### Films that contain aluminium: calculated minimum direct gap and ionisation energy

For 12 films that contain aluminium we collect here the minimum direct gap and ionisation energy, obtained from calculations with LDA in GPAW 26.7.0. The geometries used here come from an earlier relaxation with PBE.

| crystal | crystal structure | film | minimum direct gap (eV) | ionisation energy (eV) |
|---|---|---|---|---|
| AlGaWO6(100) | P-42_1m | 9.2 Å | 1.3 | 7.9 |
| AlH3(010) | Pnnm | 3.7 Å | 3.0 | 6.1 |
| AlN(110) | zinc blende | 7.8 Å | 2.5 | 5.7 |
| Al3Ga2As5(100) | Imm2 | 4.1 Å | 1.8 | 5.7 |
| AlGa4P5(100) | Imm2 | 7.8 Å | 1.3 | 5.6 |
| Al3As2P(110) | – | 12 Å, P at the surface | 1.5 | 5.6 |
| AlGa2As3(010) | Imm2 | 6.1 Å | 0.8 | 5.5 |
| Al2Ga3As3P2(100) | Imm2 | 8.0 Å | 1.2 | 5.4 |
| Al2SeS(100) | Pmn2_1 | 9.4 Å | 1.2 | 5.4 |
| AlGa2As2P(010) | Imm2 | 12.0 Å | 1.4 | 5.3 |
| AlGaAsN(11-20) | P3m1 | 7.1 Å | 0.8 | 5.0 |
| Al2B5N7(110) | – | 9 Å, Al at the surface | 0.2 | 3.1 |

The minimum direct gap and the ionisation energy broadly go together: where the minimum direct gap is larger, the ionisation energy is usually higher as well. A counterexample is provided by AlGa2As2P(010) and AlGa2As3(010). With a minimum direct gap of 1.4 eV, AlGa2As2P(010) lies above AlGa2As3(010) at 0.8 eV, but its ionisation energy, at 5.3 eV, is lower than the 5.5 eV found for AlGa2As3(010).